### Gap between filled and empty levels, outward shift of the neighbours, maximum atomic spin moment and defect formation energy computed for titanium vacancies

Below are gap between filled and empty levels, outward shift of the neighbours, maximum atomic spin moment and defect formation energy of 8 titanium vacancies. All values were calculated with r2SCAN using the unnamed plane-wave code.

```
crystal     crystal structure                                      defect  gap between filled and empty levels (eV)  mean outward shift of neighbours (Å)  max. spin moment of an atom (μB)  defect formation energy (eV)
Ti2AlNi2P                 R3m  Ti vacancy (4-fold site), cell of 23 atoms                                     0.015                                -0.024                               0.0                          3.50
TiO2                   C222_1                Ti vacancy, cell of 35 atoms                                     0.926                                -0.117                               0.7                          6.03
NaTi2BiO6                  R3  Ti vacancy (6-fold site), cell of 29 atoms                                     0.735                                 0.275                               0.7                         13.61
Zr2HfTiO8                 I-4                Ti vacancy, cell of 47 atoms                                     0.827                                 0.167                               0.8                         15.69
BaSr2Ti3O9              P-3m1  Ti vacancy (site 1 of 2), cell of 29 atoms                                     0.000                                 0.172                               0.9                         15.84
Ti3PbO8                  Cmmm  Ti vacancy (site 1 of 2), cell of 23 atoms                                     0.000                                 0.230                               0.8                         15.96
Y2Ti2O7                 Fd-3m                Ti vacancy, cell of 43 atoms                                     0.000                                 0.178                               0.9                         16.07
Ba2TiPbO6                P4mm                Ti vacancy, cell of 39 atoms                                     0.000                                 0.127                               0.9                         16.11
```

The defect formation energy and the gap between filled and empty levels tend to move in opposite directions across the table. The trend breaks for the Ti vacancy in Zr2HfTiO8 and the Ti vacancy in Ti2AlNi2P. Although the defect formation energy of the Ti vacancy in Zr2HfTiO8 is higher, at 15.69 eV against 3.50 eV, its gap between filled and empty levels of 0.827 eV is larger than the 0.015 eV of the Ti vacancy in Ti2AlNi2P. The defects are neutral. Their energies are for atoms exchanged with the pure elements.